The following table holds 8 films that contain calcium together with their band gap, ionisation energy and surface energy, all calculated by me with r2SCAN in the unnamed code.

| crystal | crystal structure | film | band gap (eV) | ionisation energy (eV) | surface energy (J/m²) |
|---|---|---|---|---|---|
| CaF2(010) | Pnma | 3.6 Å | 8.5 | 9.7 | 0.436 |
| Ca2Ge3O8(110) | C2/m | 5.1 Å | 3.8 | 7.2 | 0.896 |
| CaSnO3(11-20) | R-3 | 11.0 Å | 2.9 | 6.5 | 1.307 |
| CsCaBr3(10-10) | P6_3/mmc | 20.0 Å | 4.9 | 6.4 | 0.082 |
| SrCaTe2(110) | P4/mmm | 9.7 Å | 2.3 | 4.7 | 0.334 |
| Ca2PN3(001) | Cmce | 16.8 Å | 3.0 | 4.2 | 1.268 |
| Ca2PtO4(100) | Pbam | 5.7 Å | 0.6 | 4.1 | 1.974 |
| Ca4P2O(100) | I4/mmm | 9.0 Å | 1.1 | 3.0 | 0.914 |

The band gap is largest for CaF2(010), with 8.5 eV, and smallest for Ca2PtO4(100), with 0.6 eV. Crystals with a larger band gap mostly have a higher ionisation energy as well.

One counterexample is CsCaBr3(10-10) compared with Ca2Ge3O8(110). Its band gap is larger (4.9 eV versus 3.8 eV), while its ionisation energy is lower (6.4 eV versus 7.2 eV). The 4 crystals that contain oxygen have a mean band gap of 2.1 eV. For the others the mean is 4.7 eV.